### Results for oxygen vacancies in crystals that contain oxygen: defect formation energy and maximum atomic spin moment

The table lists the defect formation energy and maximum atomic spin moment of 12 oxygen vacancies in crystals that contain oxygen, which I calculated with PBEsol in VASP.

```
crystal    crystal structure                                                    defect  defect formation energy (eV)  max. spin moment of an atom (μB)
LiNiSO                  P3m1                               O vacancy, cell of 35 atoms                         2.237                             0.384
V2CrAuO7                  C2  O vacancy (next to 1 Au, 1 Cr and 1 V), cell of 32 atoms                         3.130                             2.575
MnSnO4                  P2/m                 O vacancy (3-fold site), cell of 23 atoms                         3.248                             2.870
CrCuSO                    Pm                 O vacancy (site 1 of 2), cell of 31 atoms                         3.338                             2.699
Mn2FeCuO6                 R3                 O vacancy (3-fold site), cell of 39 atoms                         3.601                             3.556
FeCO3                   R-3c                               O vacancy, cell of 29 atoms                         4.111                             3.704
MoPO5                   P4/n                 O vacancy (1-fold site), cell of 27 atoms                         4.386                             1.977
V2Mn2O7                 C2/m                 O vacancy (3-fold site), cell of 32 atoms                         4.518                             4.187
Ta2CoO6             P4_2/mnm                 O vacancy (site 1 of 2), cell of 35 atoms                         4.699                             2.377
Nb2VWO8                 Cmm2                 O vacancy (site 1 of 4), cell of 23 atoms                         5.835                             1.697
FeAl2O4               spinel                               O vacancy, cell of 27 atoms                         6.004                             3.519
TaVO4                   Cmmm        O vacancy (next to 2 Ta and 1 V), cell of 23 atoms                         6.161                             1.670
```

In this table I see no clear relation between the maximum atomic spin moment and the defect formation energy. Defect energies here are for neutral defects, with atoms exchanged with the pure elements.